## Films with (0001) faces that contain oxygen: surface energy and band gap

Calculated with PBEsol in Quantum ESPRESSO 7.5: surface energy and band gap of 9 films with (0001) faces that contain oxygen.

```
crystal,crystal structure,film,surface energy (J/m²),band gap (eV)
In2O3(0001),P3_121,4.9 Å,1.3,1.129
SnO2(0001),P3_121,10.4 Å,0.6,1.756
SiO2(0001),P3_221,7.3 Å,2.4,3.634
AlGaO3(0001),R-3,4.4 Å,1.2,2.851
Mo2As2O(0001),R-3m,12.6 Å,0.8,0.000
Ga3NO3(0001),P6_3/m,7.8 Å,1.2,0.736
CdSnO3(0001),R-3,20.0 Å,0.6,1.331
GeO2(0001),P3_121,7.6 Å,0.9,2.796
LiNbO3(0001),R-3,9.4 Å,0.3,4.047
```

LiNbO3(0001) has the largest band gap in the table, 4.047 eV. Mo2As2O(0001) has the smallest, 0.000 eV. No clear link between surface energy and band gap appears here.